We consider 11 crystals that contain selenium. Their densities, given in the table, are results of PBE calculations carried out in the unnamed plane-wave code. The mean atomic mass in the table is not a result of the calculations. It follows directly from the chemical formula.

```
crystal,structure,density (g/cm³),mean atomic mass (u)
ZnCdSe4S2,P-4m2,3.808,69.72
Sn3Se2S,Cmcm,5.604,91.02
Ca2Se,I4/mmm,2.952,53.04
Zr3SnSe,Pm-3m,5.214,94.27
Zn3Se2,P-3m1,4.101,70.82
WSe2,P-1,7.790,113.93
Cd4SeS3,P3m1,4.816,78.10
InSbSeS2,P3m1,4.765,75.93
SbSe5,P4mm,4.899,86.10
BiSe,rock salt,8.160,143.98
As2Se,P-3m1,5.256,76.27
```

On the whole, crystals with a higher density also have a higher mean atomic mass. Consider, as a counterexample, As2Se and SbSe5. The density is 5.256 g/cm³ for As2Se and 4.899 g/cm³ for SbSe5, whereas the mean atomic mass is 76.27 u and 86.10 u, so the mean atomic mass of As2Se is lower despite its higher density. Although the atoms of SbSe5 are heavier than those of As2Se, SbSe5 has the lower density. This follows from the volume per atom, which is 29.18 Å³ for SbSe5 and only 24.10 Å³ for As2Se. The larger volume more than offsets the greater mass. Of the crystals in the table, BiSe has the highest density, at 8.160 g/cm³, and Ca2Se the lowest, at 2.952 g/cm³.